Gap between filled and empty levels and outward shift of the neighbours of point defects in crystals that contain tin

The table below lists the gap between filled and empty levels and outward shift of the neighbours of 10 point defects in crystals that contain tin, calculated with r2SCAN in VASP.

| crystal | crystal structure | defect | gap between filled and empty levels (eV) | mean outward shift of neighbours (Å) |
|---|---|---|---|---|
| Si5SnC6 | Cm | C-on-Si antisite (site 5 of 5), cell of 24 atoms | 1.03 | −0.177 |
| GeSn3O8 | Immm | Ge-on-Sn antisite (site 2 of 2), cell of 24 atoms | 1.36 | −0.096 |
| Si3SnO8 | Cmmm | O vacancy (next to 2 Si and 1 Sn), cell of 23 atoms | 3.33 | −0.087 |
| HfSn3O8 | Pmmm | O vacancy (site 2 of 4), cell of 23 atoms | 1.26 | −0.062 |
| Cu2ZnSnS4 | I-4 | Cu vacancy (site 2 of 2), cell of 31 atoms | 0.00 | −0.051 |
| Sn4Se5S3 | Cm | Se-on-Sn antisite (next to 3 S and 3 Se), cell of 24 atoms | 0.72 | −0.018 |
| Si4GeSnN8 | Pm | N vacancy (site 7 of 8), cell of 27 atoms | 0.23 | 0.016 |
| GeSn2Te2Se | P3m1 | Ge vacancy, cell of 23 atoms | 0.00 | 0.032 |
| Si4Ge5Sn | Imm2 | Sn-on-Ge antisite (site 2 of 5), cell of 30 atoms | 0.50 | 0.128 |
| MgSnN2 | R3m | N vacancy (next to 3 Mg and 1 Sn), cell of 27 atoms | 0.00 | 0.140 |

As a tendency, a larger outward shift of the neighbours went with a smaller gap between filled and empty levels in this table. An exception to this was found in the Sn-on-Ge antisite in Si4Ge5Sn compared with the Cu vacancy in Cu2ZnSnS4: 0.128 Å against −0.051 Å for the outward shift of the neighbours, which is larger for the Sn-on-Ge antisite in Si4Ge5Sn, but 0.50 eV against 0.00 eV for the gap between filled and empty levels, which is larger for the Sn-on-Ge antisite in Si4Ge5Sn. We split the table into the 3 crystals that contain oxygen and the rest. Their mean gaps between filled and empty levels were 1.98 eV and 0.35 eV.